Crystals with the hcp structure: density, lattice parameter c and Fermi velocity

The table below lists 15 crystals with the hcp structure with their density, lattice parameter c and Fermi velocity, all of them calculated with PBEsol in the unnamed code.

| crystal | density (g/cm³) | c (Å) | mean Fermi velocity (×10⁵ m/s) |
|---|---|---|---|
| Ir | 22.62 | 4.40 | 5.436 |
| Pt | 21.41 | 4.70 | 3.557 |
| Au | 19.20 | 4.81 | 12.888 |
| Ta | 16.58 | 5.08 | 4.998 |
| Rh | 12.61 | 4.33 | 4.163 |
| Pd | 12.09 | 4.57 | 2.549 |
| Pr | 10.42 | 5.46 | 1.130 |
| Ni | 9.36 | 4.02 | 2.020 |
| Er | 9.06 | 5.71 | 0.510 |
| Gd | 8.33 | 5.70 | 2.013 |
| Sn | 7.51 | 5.33 | 12.969 |
| Sr | 2.78 | 6.92 | 2.481 |
| Na | 1.05 | 6.09 | 10.508 |
| K | 0.91 | 7.72 | 7.899 |
| Li | 0.57 | 4.98 | 7.631 |

Ir comes out with the highest density in the table, 22.62 g/cm³, while Li has the lowest, 0.57 g/cm³. If you sort by lattice parameter c, the densities tend to drop as you go, so a larger lattice parameter c mostly goes with a lower density. An exception is Au: its lattice parameter c is larger than that of Ni (4.81 Å against 4.02 Å), yet its density is higher (19.20 g/cm³ against 9.36 g/cm³). Ir and Rh have nearly the same lattice parameter c, 4.40 Å and 4.33 Å, yet their densities are clearly apart, at 22.62 g/cm³ and 12.61 g/cm³.